Crystals that contain iridium: mean nearest-neighbour distance, density and formation energy

The entries in the table are the mean nearest-neighbour distance, density and formation energy of 10 crystals that contain iridium, computed with LDA in SIESTA.

| crystal | mean nearest-neighbour distance (Å) | density (g/cm³) | formation energy (eV/atom) |
|---|---|---|---|
| In3Ir2 (P-3m1) | 2.699 | 12.848 | -0.1132 |
| CuIrAs2I2 (P2_1/c) | 2.536 | 8.796 | -0.1216 |
| Al4CuIr (P4/mmm) | 2.499 | 6.257 | -0.4182 |
| NiIr2Si6 (Immm) | 2.361 | 7.870 | -0.5415 |
| Pd3IrSi4 (Pm) | 2.395 | 9.166 | -0.6722 |
| ZrHfIrP (Pm) | 2.566 | 11.942 | -1.1248 |
| Ir2WMoO10 (Cm) | 1.874 | 7.714 | -1.7279 |
| IrWO4 (Cmmm) | 1.951 | 11.399 | -1.8264 |
| HfIrRu2O8 (C2/m) | 1.949 | 9.073 | -1.9671 |
| NbVIr2O8 (Imm2) | 1.905 | 8.679 | -2.1328 |

The highest formation energy in the table belongs to In3Ir2 (-0.1132 eV/atom), the lowest to NbVIr2O8 (-2.1328 eV/atom). As a rule, though not always, a crystal with a larger mean nearest-neighbour distance also has a higher formation energy. ZrHfIrP and Al4CuIr show that the rule can fail. The mean nearest-neighbour distance is larger for ZrHfIrP (2.566 Å) than for Al4CuIr (2.499 Å), whereas the formation energy is lower for ZrHfIrP (-1.1248 eV/atom) than for Al4CuIr (-0.4182 eV/atom). A further exception is found for HfIrRu2O8 and Ir2WMoO10. The mean nearest-neighbour distance of HfIrRu2O8 is larger (1.949 Å against 1.874 Å), yet its formation energy is lower (-1.9671 eV/atom against -1.7279 eV/atom).

Because LDA usually gives slightly smaller volumes than measured, the densities obtained with it are slightly too high.